Results for bismuth-doped crystals that contain selenium: change in volume per atom and distance to the site's neighbours

Calculations with rev-vdW-DF2, carried out in VASP, provided the change in volume per atom and distance to the site's neighbours of the 12 bismuth-doped crystals that contain selenium given in the table.

| crystal | crystal structure | defect | change in volume (%) | mean distance to neighbours (Å) |
|---|---|---|---|---|
| SnSb2Te2Se2 | R3m | Bi-doped, cell of 28 atoms | -0.516 | 3.0139 |
| Mo4Te3Se3S2 | P3m1 | Bi-doped, cell of 36 atoms | -0.029 | 2.9094 |
| Sn4SeS3 | Imm2 | Bi-doped, cell of 24 atoms | 0.146 | 2.8374 |
| ZrHfSe4 | P-3m1 | Bi-doped, cell of 36 atoms | 0.472 | 3.0358 |
| Ge2Sb4Te5Se3 | Pm | Bi-doped, cell of 28 atoms | 0.484 | 3.0487 |
| HfWSe2S2 | P3m1 | Bi-doped, cell of 24 atoms | 1.988 | 2.7917 |
| CrWSe4 | P-6m2 | Bi-doped, cell of 24 atoms | 2.265 | 2.8903 |
| Hf2Se3S | P3m1 | Bi-doped, cell of 24 atoms | 2.336 | 2.8338 |
| Al4TeSe2S | P3m1 | Bi-doped, cell of 32 atoms | 2.425 | 2.6860 |
| WMoTeSe3 | P3m1 | Bi-doped, cell of 36 atoms | 3.345 | 2.8498 |
| NbWTeSe3 | P3m1 | Bi-doped, cell of 24 atoms | 4.542 | 2.8280 |
| WTeSe | P-6m2 | Bi-doped, −0.5% biaxial strain in the (0001) plane, cell of 24 atoms | 5.668 | 3.0632 |

The distance to the site's neighbours ranges from 2.6860 Å for Bi-doped Al4TeSe2S to 3.0632 Å for Bi-doped WTeSe. No clear relation between the distance to the site's neighbours and the change in volume per atom is apparent in this table. A mean distance to the site's neighbours of 2.8117 Å is obtained for the 5 crystals that contain sulfur, compared with 2.9614 Å for the rest.